For 11 films that contain praseodymium, the table gives work function, mean nearest-neighbour distance, density of states near the Fermi level and maximum atomic spin moment as calculated with PBEsol in VASP 6.6.1.

| crystal | crystal structure | film | work function (eV) | mean nearest-neighbour distance (Å) | DOS within 0.2 eV of the Fermi level (states/eV per atom) | max. spin moment of an atom (μB) |
|---|---|---|---|---|---|---|
| PrN(001) | rock salt | 5.0 Å | 1.89 | 2.23 | 3.483 | 1.8 |
| NaPrS2(11-20) | R-3m | 8.1 Å | 3.37 | 2.71 | 1.609 | 2.0 |
| PrAl3Cu(100) | I4mm | 4.2 Å | 4.05 | 2.56 | 1.960 | 2.1 |
| PrY2(0001) | – | 8 Å, Y at the surface | 3.78 | 3.11 | 3.389 | 1.7 |
| PrPt3(111) | Cu3Au type | 4.7 Å | 3.83 | 2.79 | 2.940 | 1.8 |
| PrMnCoSi2(100) | I-4m2 | 4.0 Å | 3.95 | 2.36 | 2.202 | 3.2 |
| PrNi2B2C(100) | I4/mmm | 3.6 Å | 4.09 | 1.80 | 1.623 | 1.9 |
| Pr2O3(0001) | P-3m1 | 5.9 Å | 3.21 | 2.34 | 2.259 | 1.9 |
| PrSbTe(100) | P4/nmm | 4.3 Å | 4.86 | 3.00 | 2.211 | 2.0 |
| Pr2SeO2(11-20) | P-3m1 | 3.9 Å | 2.97 | 2.31 | 2.461 | 1.9 |
| PrAs(001) | rock salt | 5.9 Å | 3.51 | 2.91 | 4.347 | 1.9 |

Looking at the density of states near the Fermi level alone, the range runs from 1.609 states/eV per atom for NaPrS2(11-20) to 4.347 states/eV per atom for PrAs(001). On the whole, the crystals with a larger maximum atomic spin moment are those with a lower density of states near the Fermi level, with some exceptions. Compare PrSbTe(100) with PrNi2B2C(100): PrSbTe(100) has the larger maximum atomic spin moment, 2.0 μB against 1.9 μB, and still its density of states near the Fermi level (2.211 states/eV per atom) is higher than that of PrNi2B2C(100) (1.623 states/eV per atom). In PrAs(001) versus PrPt3(111) the tendency breaks down too. Although PrAs(001) has the larger maximum atomic spin moment, at 1.9 μB against 1.8 μB, the density of states near the Fermi level of PrAs(001) (4.347 states/eV per atom) is higher than that of PrPt3(111) (2.940 states/eV per atom).